The table below lists the heat capacity at 300 K, Debye temperature and basal-plane thermal expansion coefficient at 300 K of 7 crystals that contain tantalum. All values were calculated with PBEsol in Quantum ESPRESSO.

```
crystal           isobaric heat capacity at 300 K (J/(K·mol of atoms))  elastic Debye temperature (K)  basal-plane thermal expansion coefficient at 300 K (×10⁻⁶/K)
TiTaCN (P4/mmm)                                                   18.7                          687.3                                                          5.83
ZrTaC2 (R-3m)                                                     18.8                          642.7                                                          5.16
LiTaO3 (P6_322)                                                   18.8                          594.6                                                          9.23
TaN (NiAs type)                                                   19.0                          581.1                                                          5.98
NaTaN2 (R-3m)                                                     19.9                          510.6                                                         13.54
Ta2C (CdI2 type)                                                  19.9                          436.7                                                          4.30
TaNbMo2 (P4/mmm)                                                  23.9                          367.3                                                          5.58
```

Within this set of crystals, the Debye temperature and the basal-plane thermal expansion coefficient at 300 K showed no clear connection.